Computed bulk modulus and maximum zone-centre phonon frequency without LO shift of crystals of two elements

Unnamed-code calculations at the r2SCAN level provide the bulk modulus and maximum zone-centre phonon frequency without LO shift listed here for 13 crystals of two elements.

| crystal | structure | bulk modulus (GPa) | max. phonon at Γ, no LO shift (cm⁻¹) |
|---|---|---|---|
| PbTe | rock salt | 42.1 | 19.6 |
| CsF | rock salt | 25.9 | 123.9 |
| AuSn | NiAs type | 85.9 | 154.8 |
| InSb | zinc blende | 42.8 | 173.2 |
| CdSe | wurtzite | 51.4 | 184.0 |
| IrSb3 | Im-3 | 108.3 | 210.3 |
| ScRu | CsCl type | 151.3 | 213.4 |
| GaRu | CsCl type | 226.2 | 220.6 |
| Mg3P2 | P-3m1 | 65.7 | 344.8 |
| NbAl5 | P6_322 | 116.2 | 377.5 |
| ZnO | P6_3mc | 150.1 | 562.5 |
| Rh2O3 | R-3c | 251.6 | 626.9 |
| TaN | wurtzite | 263.6 | 660.2 |

With 660.2 cm⁻¹, TaN has the highest maximum zone-centre phonon frequency without LO shift listed, while PbTe has the lowest at 19.6 cm⁻¹. In most cases, the crystals whose bulk modulus is higher also have a higher maximum zone-centre phonon frequency without LO shift. Against the tendency, AuSn has a higher bulk modulus than CdSe (85.9 GPa against 51.4 GPa) and still a maximum zone-centre phonon frequency without LO shift that is lower, 154.8 cm⁻¹ against 184.0 cm⁻¹. Close in bulk modulus (151.3 GPa and 150.1 GPa), ScRu and ZnO are clearly apart in maximum zone-centre phonon frequency without LO shift (213.4 cm⁻¹ and 562.5 cm⁻¹).